I calculated the shear modulus, Poisson's ratio, density and minimum direct gap for 17 crystals that contain nitrogen with rVV10, using the unnamed code, and put the results in the table below.

```
crystal                shear modulus (GPa)  Poisson's ratio  density (g/cm³)  minimum direct gap (eV)
HgH4C3NF2 (P-1)                          9            0.359            4.383                     2.20
HgH4C3I2N (P-1)                          5            0.325            4.371                     1.93
HgH4C3Br2N (P-1)                         5            0.341            4.094                     2.32
BN (rock salt)                         277            0.190            3.753                     5.69
HgH4C3NCl2 (P-1)                         6            0.331            3.556                     2.59
BN (wurtzite)                          377            0.114            3.413                     8.24
H2C9S2I2N2 (P-1)                         7            0.315            2.832                     1.38
CuC2N3 (Cmcm)                            5            0.378            2.673                     2.28
B6AsN5 (R32)                            66            0.252            2.669                     1.65
PbH22C16Br6N2F2 (P-1)                    4            0.372            2.639                     0.82
H2C9S2Br2N2 (P-1)                        8            0.308            2.484                     1.29
TeH4CN2 (P2_1/c)                         3            0.384            2.457                     2.88
H2SeC4N (P2_1/c)                         5            0.344            2.421                     2.61
BN (P-6m2)                              93            0.222            2.268                     4.43
NiH12C12N2Cl4 (P-1)                      6            0.361            1.833                     0.61
LiC2N3 (Cmcm)                           17            0.290            1.804                     3.96
H13C16NO2 (P-1)                          5            0.360            1.510                     0.81
```

Going up in Poisson's ratio, the shear modulus mostly goes down: a higher Poisson's ratio tends to come with a lower shear modulus. HgH4C3NF2 and HgH4C3I2N go against it. The Poisson's ratio of HgH4C3NF2 is higher than that of HgH4C3I2N (0.359 and 0.325), but the shear modulus of HgH4C3NF2 is higher: 9 GPa compared with 5 GPa. The highest Poisson's ratio here belongs to TeH4CN2, at 0.384. The lowest Poisson's ratio belongs to BN (wurtzite), at 0.114. The 4 crystals that contain boron have a mean Poisson's ratio of 0.195. The rest come to 0.344.